For 12 crystals of four elements we calculated the shear modulus, maximum zone-centre phonon frequency without LO shift and formation energy with MACE-MPA-0+D3(BJ), using MACE. The results are collected in the table below.

```
crystal,shear modulus (GPa),"max. phonon at Γ, no LO shift (cm⁻¹)",formation energy (eV/atom)
Lu2TaNbO8 (P2),64.8,785.10,-3.44
Ba3ZrHf2O9 (Cmmm),96.9,759.82,-3.57
Sc4ZrHfO10 (Amm2),65.8,726.88,-3.73
Sc2AlInO6 (R3),86.4,650.39,-3.10
La2CdSnO6 (P2_1/c),50.1,606.14,-2.66
W2Mo2SeS7 (P3m1),41.0,483.30,-0.93
Cu2HgSiSe4 (I-4),18.3,360.50,-0.25
MgCd3Se2S2 (Cmm2),12.6,317.75,-0.81
GeSnSe2S2 (Pm),17.9,316.33,-0.35
Al2GaInSb4 (P-42m),22.7,300.18,-0.08
Mg4HfTiSe8 (P222_1),16.3,288.33,-1.20
InCuI2Br2 (P2/m),8.3,203.29,-0.74
```

Crystals with a higher formation energy generally have a lower maximum zone-centre phonon frequency without LO shift. Cu2HgSiSe4 and Mg4HfTiSe8 depart from this pattern: with -0.25 eV/atom against -1.20 eV/atom, Cu2HgSiSe4 has the higher formation energy, yet its maximum zone-centre phonon frequency without LO shift of 360.50 cm⁻¹ is higher than the 288.33 cm⁻¹ found for Mg4HfTiSe8. Another departure from the tendency concerns Lu2TaNbO8 and Sc4ZrHfO10, with formation energy values of -3.44 eV/atom and -3.73 eV/atom and maximum zone-centre phonon frequency without LO shift values of 785.10 cm⁻¹ and 726.88 cm⁻¹, respectively, so that the higher formation energy is here accompanied by the higher maximum zone-centre phonon frequency without LO shift. Separating the table into the 5 crystals that contain oxygen and the others gives mean formation energies of -3.30 eV/atom and -0.62 eV/atom respectively. At -0.08 eV/atom, the formation energy of Al2GaInSb4 is the highest in the set. The lowest value, -3.73 eV/atom, belongs to Sc4ZrHfO10.